## Selected crystals that contain oxygen and their calculated band gaps

Calculations with PBE in GPAW 26.7.0 provided the band gaps of the 10 crystals that contain oxygen collected in the following table. Unlike the other quantities, the mean atomic mass is determined by the formula alone and was not calculated.

| crystal | structure | mean atomic mass (u) | band gap (eV) |
|---|---|---|---|
| Rb2Al2SO3 | R-3m | 38.12 | 3.071 |
| NaScZr2O6 | I-42m | 34.64 | 3.049 |
| Sr2TiSnO6 | P4mm | 43.78 | 2.814 |
| NaTaO3 | Pnma | 50.39 | 2.628 |
| GeSiO3 | cubic perovskite | 29.74 | 2.523 |
| HfSnO4 | I4_1/amd | 60.20 | 2.451 |
| Zn4Se3O | P-43m | 64.30 | 0.279 |
| RbLaIrO4 | I4mm | 68.66 | 0.000 |
| ZrHfNbGeO8 | P222 | 46.94 | 0.000 |
| Cs6CdNiO2 | P-6m2 | 100.06 | 0.000 |

In general, the band gap tends to be smaller where the mean atomic mass is higher. A counterexample is provided by Rb2Al2SO3 and GeSiO3. With a mean atomic mass of 38.12 u, Rb2Al2SO3 exceeds the 29.74 u of GeSiO3 in this respect, yet its band gap is larger: 3.071 eV, as opposed to 2.523 eV for GeSiO3.

Band gaps from PBE are, as a rule, somewhat smaller than the measured ones.